The table lists the mean nearest-neighbour distance and maximum zone-centre phonon frequency without LO shift of 11 crystals of space group P-4m2, calculated with MACE-MPA-0 in MACE.

<table>
<tr><th>crystal</th><th>mean nearest-neighbour distance (Å)</th><th>max. phonon at Γ, no LO shift (cm⁻¹)</th></tr>
<tr><td>TiFeNi3Pt3</td><td>2.623</td><td>236.6</td></tr>
<tr><td>Zr3GeO8</td><td>2.026</td><td>646.6</td></tr>
<tr><td>ScZnInC2</td><td>2.271</td><td>486.5</td></tr>
<tr><td>HfGe2SnO8</td><td>1.941</td><td>740.8</td></tr>
<tr><td>Zr2Mn3Fe3N2</td><td>2.098</td><td>427.7</td></tr>
<tr><td>Mn2Au3Rh3</td><td>2.768</td><td>200.9</td></tr>
<tr><td>VGe2Sn</td><td>2.531</td><td>259.1</td></tr>
<tr><td>Ba3Zr3In2C2</td><td>2.669</td><td>488.7</td></tr>
<tr><td>ScZnGaC2</td><td>2.238</td><td>549.7</td></tr>
<tr><td>AlGa2AsP4</td><td>2.404</td><td>407.8</td></tr>
<tr><td>ScZnAlC2</td><td>2.226</td><td>576.1</td></tr>
</table>

The maximum zone-centre phonon frequency without LO shift ranges from 200.9 cm⁻¹ for Mn2Au3Rh3 to 740.8 cm⁻¹ for HfGe2SnO8. As a tendency, the mean nearest-neighbour distance is smaller in those crystals whose maximum zone-centre phonon frequency without LO shift is higher. Compare Ba3Zr3In2C2 and AlGa2AsP4: the first has the higher maximum zone-centre phonon frequency without LO shift, 488.7 cm⁻¹ against 407.8 cm⁻¹, but its mean nearest-neighbour distance is larger, 2.669 Å against 2.404 Å. The tendency also fails for ScZnGaC2 and Zr2Mn3Fe3N2. Of the two, ScZnGaC2 has the higher maximum zone-centre phonon frequency without LO shift, at 549.7 cm⁻¹ against 427.7 cm⁻¹, while its mean nearest-neighbour distance (2.238 Å) is larger than that of Zr2Mn3Fe3N2 (2.098 Å). The series ScZnAlC2 576.1 cm⁻¹, ScZnGaC2 549.7 cm⁻¹, ScZnInC2 486.5 cm⁻¹ replaces one element by the next one down its group, and each replacement lowers the maximum zone-centre phonon frequency without LO shift. Calculations of this kind do not show whether all of these crystals can be made, and some of them exist only on paper.